**Point defects in crystals that contain sulfur, calculated maximum gap near the Fermi level and defect formation energy**

Using GPAW with PBEsol, we computed the maximum gap near the Fermi level and defect formation energy of 14 point defects in crystals that contain sulfur. The table gives the values.

```
crystal     crystal structure                                                                        defect  max. gap near the Fermi level (eV)  defect formation energy (eV)
Zn2HgSeS2                P3m1                                    Zn vacancy (site 1 of 4), cell of 35 atoms                               0.303                          2.97
Pb2SeS                   R-3m                                                  Pb vacancy, cell of 27 atoms                               0.459                          2.26
Cd6Se5S                  P3m1                              S-on-Se antisite (site 3 of 5), cell of 36 atoms                               0.538                         -0.12
ZnCdSeS                  P3m1                                              H interstitial, cell of 37 atoms                               0.545                          1.69
FeRuS4                   P2/m  Fe-on-Ru antisite, +1.5% biaxial strain in the (010) plane, cell of 24 atoms                               0.658                         -0.01
Zn3HgS4                  P3m1                             Hg-on-Zn antisite (site 1 of 6), cell of 48 atoms                               0.698                          1.24
Sb4Te3Se2S                  –                      Te-on-Se antisite (6-fold site), sheet, cell of 20 atoms                               0.735                          0.33
Ge2SeS                      –                    Ge vacancy (next to 2 S and 1 Se), sheet, cell of 35 atoms                               0.954                          0.78
CdZnS2                   P3m1                                    Cd vacancy (site 2 of 3), cell of 35 atoms                               1.247                          3.59
ZnS                  wurtzite                                             Zn interstitial, cell of 37 atoms                               1.299                          4.69
Zn2SeS                  P-4m2                                            S-on-Se antisite, cell of 32 atoms                               1.565                         -0.32
Zn5CdS6                  P3m1                                     S vacancy (site 5 of 6), cell of 35 atoms                               1.566                          3.77
Rb2Li2SeS              P2_1/m                                                  Se vacancy, cell of 23 atoms                               1.790                          4.42
Na2S             antifluorite                                              S interstitial, cell of 49 atoms                               1.981                          0.83
```

The maximum gap near the Fermi level ranged from 0.303 eV for the Zn vacancy in Zn2HgSeS2 to 1.981 eV for the S interstitial in Na2S. We found no clear connection between the defect formation energy and the maximum gap near the Fermi level of these crystals.

The energies listed are for neutral defects, taking the pure elements as the source and sink of atoms.